### Volume per atom and density for a set of crystals of two elements

We calculated the volume per atom and density of 16 crystals of two elements with PBE in the unnamed code and give the results in the table. The mean atomic mass is not a calculated result. It follows directly from the formula.

| crystal | structure | volume per atom (Å³) | mean atomic mass (u) | density (g/cm³) |
|---|---|---|---|---|
| LiF | CsCl type | 8.39 | 13.0 | 2.6 |
| Al3H2 | I4/mmm | 11.31 | 16.6 | 2.4 |
| MgC | Immm | 11.97 | 18.2 | 2.5 |
| Si3O8 | P4/mbm | 11.98 | 19.3 | 2.7 |
| ScAl3 | I4/mmm | 17.84 | 31.5 | 2.9 |
| Sc6H | Cmmm | 20.91 | 38.7 | 3.1 |
| Zn2O | P3m1 | 13.87 | 48.9 | 5.9 |
| Ag3B4 | P-3m1 | 14.53 | 52.4 | 6.0 |
| CdS2 | C2/m | 23.62 | 58.8 | 4.1 |
| Rb3Cl | I4/mmm | 61.24 | 73.0 | 2.0 |
| SiSn2 | P6/mmm | 24.29 | 88.5 | 6.0 |
| Sn3As2 | R-3c | 28.60 | 101.2 | 5.9 |
| Ta4H3 | P-42m | 11.52 | 103.8 | 15.0 |
| W4S | P6/mmm | 24.33 | 153.5 | 10.5 |
| W2Mo | I4/mmm | 16.02 | 154.5 | 16.0 |
| Ta4W | R-3m | 17.78 | 181.5 | 17.0 |

In most cases a crystal whose density is higher than another's also has a mean atomic mass that is higher. One case against the tendency: ScAl3 has a density of 2.9 g/cm³ and Rb3Cl one of 2.0 g/cm³, but the mean atomic mass of ScAl3 (31.5 u) is lower than that of Rb3Cl (73.0 u). Rb3Cl has the heavier atoms but still the lower density. This follows from the larger volume per atom in Rb3Cl: 61.24 Å³, against 17.84 Å³ in ScAl3. Density is mean atomic mass over volume per atom, and the volume difference outweighs the mass difference.